### Calculated values: elastic constant C12, minimum optical phonon frequency and Young's modulus of crystals of space group R-3 that contain oxygen

In the following table, 8 crystals of space group R-3 that contain oxygen are compared by their elastic constant C12, minimum optical phonon frequency and Young's modulus, as calculated with MACE-MPA-0 in MACE.

| crystal | C12 (GPa) | min. optical phonon at Γ (cm⁻¹) | Young's modulus (GPa) |
|---|---|---|---|
| RbSn2As3O12 | 15.42 | 44 | 85.8 |
| Li2TaSbO6 | 56.55 | -74 | 232.6 |
| LiTaO3 | 85.66 | 106 | 98.3 |
| Na2NbOsO6 | 89.66 | 51 | 138.1 |
| MgZrB2O6 | 95.28 | 151 | 183.5 |
| MgHfB2O6 | 95.97 | 151 | 194.8 |
| MgTiB2O6 | 102.98 | 221 | 215.3 |
| CaLu2CrO6 | 105.74 | 123 | 138.7 |

Of the crystals listed, CaLu2CrO6 has the highest elastic constant C12, at 105.74 GPa, and RbSn2As3O12 has the lowest, at 15.42 GPa. There is a general tendency for the elastic constant C12 to be higher when the minimum optical phonon frequency is higher. The tendency does not hold for MgZrB2O6 and CaLu2CrO6: MgZrB2O6 has the higher minimum optical phonon frequency of the two, 151 cm⁻¹ against 123 cm⁻¹, but its elastic constant C12, 95.28 GPa, is lower than that of CaLu2CrO6, 105.74 GPa.

Imaginary phonon frequencies appear in the table with a negative sign. Their presence means that the structure, as given, is not stable. Calculations of this kind do not show whether all of these crystals can be made, and some of them exist only on paper.